**Crystals of space group I4mm: density and volume per atom**

We calculate the density and volume per atom of 10 crystals of space group I4mm with PET-OMat-S+D3(BJ), running UPET 0.3.1, and collect the results in this table. The formula alone fixes the mean atomic mass, so this column is not a calculated result.

```
crystal      density (g/cm³)  mean atomic mass (u)  volume per atom (Å³)
SrLaGaO4               6.381                    51                13.393
TiWO5                  4.151                    45                17.815
KNa2CuO2               3.015                    30                16.579
Cs5Sr2BiSb2            4.418                   129                48.569
Sc3AlGaN5              4.791                    30                10.454
YScInN3                6.258                    48                12.855
TaVO5                  4.248                    45                17.415
Mg2ZnSnO4              5.302                    37                11.615
WSnO5                  4.768                    55                19.034
Cs2SnI4BrCl            4.517                   112                41.157
```

Sc3AlGaN5 shows the smallest volume per atom (10.454 Å³), while Cs5Sr2BiSb2 shows the largest (48.569 Å³). The data show a tendency for the volume per atom to follow the mean atomic mass, so crystals with a higher mean atomic mass mostly show a larger volume per atom. Compare SrLaGaO4 with TiWO5: SrLaGaO4 has a higher mean atomic mass (51 u against 45 u), and still its volume per atom is smaller (13.393 Å³ against 17.815 Å³). The mean atomic mass of YScInN3 (48 u) is higher than that of KNa2CuO2 (30 u), and still the volume per atom of YScInN3, 12.855 Å³, is smaller than the 16.579 Å³ of KNa2CuO2. This pair also runs against the tendency.